The 11 crystals that contain magnesium in the following table were each treated with PBEsol in Quantum ESPRESSO, and the table shows the calculated density and minimum optical phonon frequency.

```
crystal	structure	density (g/cm³)	min. optical phonon at Γ (cm⁻¹)
Mg4H7F	Amm2	1.671	127
Mg2SeS	R3m	2.730	65
Mg5ZnO6	P31m	3.303	152
Mg4TiSiO8	F-43m	3.572	183
MgTe	P4_2/mnm	3.618	13
MgGeN2	R3m	4.329	151
MgCuO2	P-4m2	4.686	198
MgCd	Fd-3m	5.504	96
MgIn2GeN4	I-4	5.876	136
Mg2CdAg	Heusler	5.919	80
MgAgSb	half-Heusler	6.218	138
```

The minimum optical phonon frequency and the density do not appear to be related in any clear way for these crystals. At the top of the range for density is MgAgSb, with 6.218 g/cm³. At the bottom is Mg4H7F, with 1.671 g/cm³.